Point defects in crystals that contain carbon compared by change in volume per atom and maximum gap near the Fermi level

Collected here are 12 point defects in crystals that contain carbon together with their change in volume per atom and maximum gap near the Fermi level, as calculated in tblite 0.8.0 with GFN1-xTB.

| crystal | crystal structure | defect | change in volume (%) | max. gap near the Fermi level (eV) |
|---|---|---|---|---|
| SiC2 | P3m1 | 6.25% Ga | 8.03 | 0.515 |
| Ge3C5 | P-43m | As-doped, cell of 64 atoms | 0.06 | 1.536 |
| SiGe2C3 | Cm | In-doped, cell of 36 atoms | 0.56 | 0.456 |
| Si6SnC7 | R3m | 4.76% N | −0.52 | 1.464 |
| Si5SnC6 | P3m1 | Ge-doped, cell of 48 atoms | 0.38 | 2.015 |
| GeC7 | P-43m | Sn-doped, cell of 64 atoms | 0.60 | 4.293 |
| Si2GeC3 | P3m1 | 6.25% Al | 0.67 | 2.307 |
| C | R-3m | 6.25% P, +0.5% biaxial strain in the (111) plane | 8.17 | 1.018 |
| SiC | Cmc2_1 | B-doped, +2% biaxial strain in the (11-20) plane, cell of 32 atoms | 0.62 | 1.803 |
| Si7SnC8 | F-43m | 3.12% As | 1.92 | 1.696 |
| Si5PbC6 | P3m1 | Al-doped, cell of 36 atoms | 0.81 | 2.100 |
| Si4SnC5 | R3m | As-doped, cell of 30 atoms | 4.06 | 1.558 |

Knowing the change in volume per atom of one of these crystals tells us little about its maximum gap near the Fermi level. Of the crystals in the table, C with 6.25% P has the largest change in volume per atom, at 8.17 %, while Si6SnC7 with 4.76% N has the smallest, at −0.52 %.